The table below lists the lattice parameter a and density of 8 crystals of space group P4_2/mcm that contain oxygen, calculated with MACE-MPA-0 in MACE. The mean atomic mass is not a calculated result. It follows directly from the formula.

```
crystal     a (Å)  density (g/cm³)  mean atomic mass (u)
SrHf2PbO6  5.8044            8.823                  74.8
Bi2O3      5.5610            8.729                  93.2
BaSrHf2O6  5.8767            7.785                  67.8
LaAl2BiO6  5.3885            7.399                  49.8
Sb2O3      5.3062            6.320                  58.3
SrCaRu2O6  5.5416            5.789                  42.6
Y2O3       5.4241            4.565                  45.2
Sc2O3      5.0857            3.395                  27.6
```

Of all entries, BaSrHf2O6 has the largest lattice parameter a at 5.8767 Å, while Sc2O3 has the smallest at 5.0857 Å. Density and lattice parameter a tend to rise together here, with some exceptions. Compare LaAl2BiO6 with SrCaRu2O6. The density of LaAl2BiO6 is higher (7.399 g/cm³ against 5.789 g/cm³), yet its lattice parameter a (5.3885 Å) is smaller than that of SrCaRu2O6 (5.5416 Å). Another departure from the trend involves Sb2O3 and Y2O3. Although the density of Sb2O3 is higher (6.320 g/cm³ versus 4.565 g/cm³), its lattice parameter a of 5.3062 Å is smaller than the value of 5.4241 Å for Y2O3. Of the crystals in the table, 3 contain strontium. Their mean lattice parameter a is 5.7409 Å, compared with 5.3531 Å for the remainder.

These results say nothing about whether each crystal can be made. Several of the candidates exist only on paper.